### The mean nearest-neighbour distance and density of crystals of space group P6_3/mmc

For 8 crystals of space group P6_3/mmc, the mean nearest-neighbour distance and density were computed with RPBE in VASP 6.6.1, and the results appear in the table. The column of mean atomic masses derived from the formulas, not from the calculations.

| crystal | mean atomic mass (u) | mean nearest-neighbour distance (Å) | density (g/cm³) |
|---|---|---|---|
| YAlO3 | 33 | 1.960 | 4.437 |
| AlInO3 | 38 | 1.973 | 5.477 |
| YAl3 | 42 | 2.860 | 3.492 |
| Ti2GeC | 45 | 2.299 | 5.445 |
| Al3Ir | 68 | 2.535 | 7.175 |
| Mn3Ir | 89 | 2.468 | 12.523 |
| Ta3AlC2 | 99 | 2.321 | 12.113 |
| Ag | 108 | 2.966 | 9.581 |

The mean nearest-neighbour distance and the mean atomic mass tended to go up together in this table. A counterexample came from YAl3 and Ta3AlC2: with 2.860 Å the mean nearest-neighbour distance of YAl3 was larger than the 2.321 Å of Ta3AlC2, but its mean atomic mass of 42 u was lower than 99 u. The mean nearest-neighbour distance ranged from 1.960 Å for YAlO3 to 2.966 Å for Ag.